This table contains 12 crystals that contain barium with their elastic constant C11, elastic constant C44, Grüneisen parameter and entropy at 298 K, calculated with PET-OMAD-S in UPET. Some of these crystals exist only on paper. Calculations of this kind cannot show which of them can be made.

| crystal | structure | C11 (GPa) | C44 (GPa) | Grüneisen parameter at 300 K | entropy at 298 K (J/(K·mol of atoms)) |
|---|---|---|---|---|---|
| Ba2CuClO2 | R-3m | 69.27 | 11.5 | 1.143 | 35 |
| BaZn | R-3m | 45.35 | 14.2 | 1.221 | 53 |
| BaAgTeF | P4/nmm | 82.70 | 15.5 | 1.946 | 44 |
| BaZn | CsCl type | 39.66 | 18.0 | 1.238 | 53 |
| Ba2AsCl | R-3m | 51.60 | 18.2 | 1.866 | 47 |
| BaS3 | P-42_1m | 63.48 | 26.4 | 1.642 | 34 |
| BaCuSF | P4/nmm | 112.32 | 37.1 | 1.718 | 36 |
| BaRh2P2 | I4/mmm | 169.33 | 41.6 | 1.080 | 31 |
| Ba2HfO4 | I4/mmm | 232.50 | 44.8 | 1.462 | 29 |
| BaTaO3 | cubic perovskite | 377.76 | 73.3 | 1.286 | 23 |
| Ba2ZrTiO6 | Fm-3m | 296.79 | 96.7 | 1.933 | 24 |
| Ba2TiSnO6 | Fm-3m | 279.64 | 104.0 | 1.776 | 23 |

Mean entropy at 298 K: 27 J/(K·mol of atoms) for the 5 crystals that contain oxygen, 43 J/(K·mol of atoms) for the rest. Crystals with a higher entropy at 298 K tend to have a lower elastic constant C11. The tendency does not hold for BaAgTeF compared with BaS3. Although BaAgTeF has the higher entropy at 298 K (44 J/(K·mol of atoms), against 34 J/(K·mol of atoms) for BaS3), its elastic constant C11 of 82.70 GPa is higher than the 63.48 GPa of BaS3.